# Calculated band gap, energy above the bulk and electron affinity of sheets that contain sulfur

Shown below are 8 sheets that contain sulfur with their band gap, energy above the bulk and electron affinity. All values were calculated with LDA using GPAW.

| crystal | form | band gap (eV) | energy above the bulk (J/m²) | electron affinity (eV) |
|---|---|---|---|---|
| Al2SeS | 4 layers | 1.38 | 0.133 | 4.4 |
| SnS2 | 4 layers | 1.26 | 0.170 | 5.4 |
| Ge2Sb2S5 | 2 layers | 0.25 | 0.194 | 5.1 |
| WS2 | 2 layers | 1.33 | 0.200 | 4.2 |
| HfS2 | 5 layers | 0.78 | 0.205 | 5.5 |
| MoS2 | 4 layers | 0.85 | 0.209 | 4.6 |
| HfSeS | 2 layers | 0.43 | 0.224 | 5.4 |
| PtS2 | 4 layers | 0.24 | 0.334 | 5.1 |

The highest energy above the bulk in the table belongs to PtS2 (0.334 J/m²), the lowest to Al2SeS (0.133 J/m²). The energy above the bulk and the band gap broadly move in opposite directions: where the energy above the bulk is higher, the band gap is mostly smaller. One counterexample is MoS2, whose energy above the bulk of 0.209 J/m² is higher than that of Ge2Sb2S5 (0.194 J/m²), although its band gap, 0.85 eV, is larger than the 0.25 eV of Ge2Sb2S5.